Shear modulus, Debye temperature and mean nearest-neighbour distance of crystals that contain nitrogen

Calculated shear modulus, Debye temperature and mean nearest-neighbour distance are given for 13 crystals that contain nitrogen. The calculations were done with MACE-MPA-0 in MACE 0.3.16.

| crystal | shear modulus (GPa) | elastic Debye temperature (K) | mean nearest-neighbour distance (Å) |
|---|---|---|---|
| SrGe6N8 (Imm2) | 47 | 422.64 | 1.9029 |
| VBeN2 (P6_3/mmc) | 92 | 742.57 | 1.9453 |
| Zr3MoN2 (Imm2) | 72 | 423.39 | 2.1778 |
| YMgNO (P4/mmm) | 114 | 696.88 | 2.2616 |
| Nb7MoN8 (Pmm2) | 145 | 630.39 | 2.1975 |
| Mo2N (P-31m) | 83 | 435.49 | 2.1046 |
| Al6GaInN8 (C2/m) | 155 | 861.83 | 2.0235 |
| Ta2Nb3CN4 (P3m1) | 143 | 549.45 | 2.2262 |
| YScN2 (I4_1/amd) | 129 | 702.48 | 2.2984 |
| YSc4N5 (C2/m) | 148 | 807.56 | 2.2451 |
| Ti3CN2 (Immm) | 206 | 966.94 | 2.1232 |
| ZrWN (P3m1) | 43 | 271.38 | 2.1650 |
| HfW5CN5 (P3m1) | 171 | 503.26 | 2.1872 |

In most cases, a higher Debye temperature goes with a higher shear modulus. Exceptions may occur. VBeN2 is an exception. Its Debye temperature is higher than that of HfW5CN5 (742.57 K against 503.26 K). Yet its shear modulus, 92 GPa, is lower than that of HfW5CN5, 171 GPa.